Calculated densities of states near the Fermi level of crystals that contain bismuth

Listed below are 18 crystals that contain bismuth together with their densities of states near the Fermi level, as calculated with LAK in VASP. The crystal structures had been relaxed beforehand with PBEsol. It should be kept in mind that the mean atomic mass follows from the formula alone and is not a computed result.

```
crystal     structure  DOS within 0.2 eV of the Fermi level (states/eV per atom)  mean atomic mass (u)
BiSb3Te5Se       Imm2                                                       0.55                   129
AuPdBi4Sb4       C222                                                       0.50                   163
InNi3AgBi        P3m1                                                       0.45                   101
ScFe2BiO6          R3                                                       0.43                    46
ScTi2BiO6          R3                                                       0.36                    45
Pd3Bi2Te2        R-3m                                                       0.35                   142
InNi2AgBi        P3m1                                                       0.34                   110
CaZn2BiSb        Pmmm                                                       0.34                   100
CuAg5Bi2           Pm                                                       0.29                   128
Cr2BiSb3           Pm                                                       0.29                   113
ZrZn4Bi2P2     P4/mmm                                                       0.27                    93
AlFeBi2O6        C2/m                                                       0.24                    60
AuBiTe2          P3m1                                                       0.24                   165
Li3Al2Bi2        C2/m                                                       0.22                    70
AgBiTe2          R-3m                                                       0.10                   143
BiSbTe2S           Cm                                                       0.08                   124
InBi3N4          Pmmm                                                       0.05                   100
AlGa3Bi4          R3m                                                       0.04                   134
```

In this set, no crystal exceeds BiSb3Te5Se in density of states near the Fermi level (0.55 states/eV per atom), and none falls below AlGa3Bi4 (0.04 states/eV per atom). No clear connection between the density of states near the Fermi level and the mean atomic mass emerges from these data. A useful split is between the 3 crystals that contain aluminium and the others. The mean density of states near the Fermi level is 0.17 states/eV per atom for the former and 0.31 states/eV per atom for the latter.